Here we consider 8 crystals of space group I-42d and report their lattice parameter a and band gap, which were calculated at the r2SCAN+D4 level with the unnamed plane-wave code.

| crystal | a (Å) | band gap (eV) |
|---|---|---|
| CdSiBi2 | 6.5503 | 0.00 |
| AlGaBi2 | 6.3348 | 0.00 |
| Hg2SeS | 6.0337 | 0.00 |
| GaCuSe2 | 5.5831 | 0.63 |
| LiInSe2 | 5.9577 | 2.15 |
| Zn2SeS | 5.5063 | 2.29 |
| LiAlSe2 | 5.8395 | 3.51 |
| LiGaS2 | 5.5441 | 3.68 |

In most cases, a crystal with a larger lattice parameter a than another has a smaller band gap. Among the departures from this tendency is LiInSe2. Its lattice parameter a of 5.9577 Å exceeds the 5.5831 Å of GaCuSe2, whereas its band gap (2.15 eV) is larger than the 0.63 eV found for GaCuSe2. With lattice parameters a of 5.5831 Å and 5.5441 Å, GaCuSe2 and LiGaS2 are almost alike in this respect, but their band gaps, 0.63 eV and 3.68 eV, are clearly apart. The mean lattice parameter a is 5.7841 Å among the 5 crystals that contain selenium and 6.1431 Å among the remaining ones. At one end of the range stands CdSiBi2, with a lattice parameter a of 6.5503 Å, and at the other Zn2SeS, with 5.5063 Å.